## Calculated mean nearest-neighbour distance, surface energy and density of states near the Fermi level of films with (0001) faces

We used VASP with LDA to calculate the mean nearest-neighbour distance, surface energy and density of states near the Fermi level of 13 films with (0001) faces. The table shows the values.

| crystal | crystal structure | film | mean nearest-neighbour distance (Å) | surface energy (J/m²) | DOS within 0.2 eV of the Fermi level (states/eV per atom) |
|---|---|---|---|---|---|
| Ni(0001) | hcp | 4.0 Å | 2.383 | 2.4 | 1.921 |
| Ti(0001) | hcp | 6.8 Å | 2.731 | 2.3 | 1.949 |
| AlCoW(0001) | P3_112 | 8.5 Å | 2.473 | 2.1 | 0.685 |
| Mn3Ga(0001) | P6_3/mmc | 4.0 Å | 2.337 | 2.1 | 1.230 |
| Ti3Sn(0001) | P6_3/mmc | 9.4 Å | 2.743 | 1.8 | 1.466 |
| In3Ni2(0001) | P-3m1 | 15.7 Å | 2.598 | 1.3 | 0.346 |
| Ag(0001) | P6_3/mmc | 16.3 Å | 2.823 | 1.2 | 0.289 |
| Ti3AgS3(0001) | P6_3/mmc | 11.2 Å | 2.382 | 0.9 | 1.008 |
| LiHg3(0001) | P6_3/mmc | 9.4 Å | 2.940 | 0.6 | 0.334 |
| Mg3Sn(0001) | P6_3/mmc | 7.7 Å | 3.093 | 0.6 | 0.587 |
| Ge(0001) | hcp | 10.0 Å | 2.842 | 0.6 | 0.479 |
| Pb(0001) | hcp | 11.7 Å | 3.367 | 0.4 | 0.504 |
| Bi(0001) | R-3m | 7.7 Å | 3.048 | 0.3 | 0.134 |

The density of states near the Fermi level and the surface energy tend to rise together. Compare Pb(0001) and Ag(0001). The density of states near the Fermi level is 0.504 states/eV per atom for Pb(0001) and 0.289 states/eV per atom for Ag(0001). The surface energy of Pb(0001), 0.4 J/m², is nevertheless lower than that of Ag(0001), 1.2 J/m².